Ran 8 crystals of space group P6/mmm in the unnamed code with PBE. The table lists the resulting densities. Not computed: mean atomic mass. It is fixed by the formula.

```
crystal,mean atomic mass (u),density (g/cm³)
B5C2,11.15,1.86
SrAl2O2,34.72,3.59
Zn2SnO3,49.58,3.67
TlH5,34.90,6.16
BiH4,42.60,6.48
HgH,100.80,10.77
W2I,164.86,13.72
CdW2,160.03,15.16
```

For density, CdW2 is at the top with 15.16 g/cm³ and B5C2 at the bottom with 1.86 g/cm³. Mean atomic mass and density tend to rise together here. There are exceptions.

Zn2SnO3 and TlH5 go against this. Mean atomic mass: 49.58 u for Zn2SnO3, 34.90 u for TlH5. Density: 3.67 g/cm³ for Zn2SnO3, 6.16 g/cm³ for TlH5. So Zn2SnO3 has the higher mean atomic mass but the lower density. The atoms of Zn2SnO3 are heavier than those of TlH5, yet Zn2SnO3 is less dense. They take up more room: 22.4 Å³ per atom against 9.4 Å³. Density is mean atomic mass over volume per atom, so this explains it.